Calculated values of maximum zone-centre phonon frequency without LO shift, volume per atom and density are tabulated for 9 crystals that contain tin. The method is MACE-MPA-0 and the program MACE.

```
crystal      structure  max. phonon at Γ, no LO shift (cm⁻¹)  volume per atom (Å³)  density (g/cm³)
Al2Sn2O7          C2/m                                891.81                 13.14              4.6
Al2Cd3SnO8          Cm                                648.63                 12.74              5.9
Zr3Sn            Pm-3n                                208.36                 21.90              7.4
Ta3SnTe6      P6_3/mcm                                194.50                 29.65              8.0
In3Au2PdSn6         Cm                                148.31                 26.42              8.2
CdSnPb            Fmmm                                141.96                 28.22              8.6
ZrHf2SnO8          R3m                                608.69                 11.10              8.7
NiAg2Sn        Heusler                                155.97                 17.23              9.5
PtSn         NiAs type                                162.14                 20.93             12.4
```

The maximum zone-centre phonon frequency without LO shift ranges from 141.96 cm⁻¹ for CdSnPb to 891.81 cm⁻¹ for Al2Sn2O7. Crystals with a larger volume per atom mostly have a lower maximum zone-centre phonon frequency without LO shift. The tendency does not hold for Al2Sn2O7 and ZrHf2SnO8. Although Al2Sn2O7 has the larger volume per atom of the two (13.14 Å³, 11.10 Å³), its maximum zone-centre phonon frequency without LO shift of 891.81 cm⁻¹ is higher than the 608.69 cm⁻¹ of ZrHf2SnO8. Splitting the table, the 3 crystals that contain oxygen average 716.38 cm⁻¹ in maximum zone-centre phonon frequency without LO shift, while the others average 168.54 cm⁻¹. Calculations of this sort leave open whether all these crystals can be made. Some have so far existed only on paper.